### Crystals of space group P4/mmm: shear modulus and elastic constant C44

Below are 11 crystals of space group P4/mmm with their shear modulus and elastic constant C44, calculated with PBEsol using SIESTA. The mean atomic mass is not a calculated result. It follows from the formula.

<table>
<tr><th>crystal</th><th>shear modulus (GPa)</th><th>C44 (GPa)</th><th>mean atomic mass (u)</th></tr>
<tr><td>BaSrBiCl</td><td>16.7</td><td>8</td><td>117.3</td></tr>
<tr><td>BaSrSbCl</td><td>18.0</td><td>9</td><td>95.5</td></tr>
<tr><td>BaSrAsCl</td><td>21.4</td><td>12</td><td>83.8</td></tr>
<tr><td>BaSrPCl</td><td>22.9</td><td>13</td><td>72.8</td></tr>
<tr><td>BaNa2IN</td><td>22.5</td><td>20</td><td>64.8</td></tr>
<tr><td>MgSnS2</td><td>37.3</td><td>26</td><td>51.8</td></tr>
<tr><td>MgZnSe2</td><td>44.5</td><td>39</td><td>61.9</td></tr>
<tr><td>CaHfSO2</td><td>72.8</td><td>39</td><td>56.5</td></tr>
<tr><td>Zn2SeS</td><td>53.0</td><td>49</td><td>60.4</td></tr>
<tr><td>Al2CuRu</td><td>91.4</td><td>112</td><td>54.6</td></tr>
<tr><td>YScN2</td><td>140.6</td><td>142</td><td>40.5</td></tr>
</table>

The range of shear modulus runs from 16.7 GPa for BaSrBiCl up to 140.6 GPa for YScN2. On the whole, the elastic constant C44 and the shear modulus rise together, though not in every case.

BaNa2IN and BaSrPCl are an exception. BaNa2IN has a higher elastic constant C44 than BaSrPCl (20 GPa and 13 GPa), but a lower shear modulus (22.5 GPa and 22.9 GPa). Swapping one element for the next one down its group lowers the shear modulus each time: BaSrPCl 22.9 GPa, BaSrAsCl 21.4 GPa, BaSrSbCl 18.0 GPa, BaSrBiCl 16.7 GPa.